Calculated minimum direct gap and formation energy for crystals that contain bismuth

The table holds calculated minimum direct gap and formation energy for 12 crystals that contain bismuth. All runs used r2SCAN in VASP.

\begin{tabular}{lrr}
\hline
crystal & minimum direct gap (eV) & formation energy (eV/atom) \\
\hline
GeBi2Te2Se2 (Imm2) & 0.25 & -0.150 \\
Ag3Bi2SbSe6 (P-3m1) & 0.77 & -0.285 \\
Ca2AuBi (Heusler) & 0.23 & -0.935 \\
GaAg2BiO4 (P-3m1) & 1.99 & -0.963 \\
Mg4Bi2O (I4/mmm) & 1.00 & -0.984 \\
Bi2O3 (P-4b2) & 0.84 & -1.050 \\
Sr3BiAs (Pm-3m) & 0.20 & -1.078 \\
LiBiO3 (R-3c) & 1.10 & -1.337 \\
CsRbAgBiCl6 (F-43m) & 3.16 & -1.545 \\
NbPb2BiO6 (I4/m) & 2.00 & -1.829 \\
AlBiO3 (P6\_3/mmc) & 2.01 & -2.113 \\
LuAl2BiO6 (P4/mmm) & 3.67 & -2.849 \\
\hline
\end{tabular}

On the whole, a higher formation energy mostly comes with a smaller minimum direct gap here. Compare Ag3Bi2SbSe6 with Sr3BiAs: Ag3Bi2SbSe6 has the higher formation energy (-0.285 eV/atom versus -1.078 eV/atom), but a minimum direct gap (0.77 eV) that is larger than that of Sr3BiAs (0.20 eV).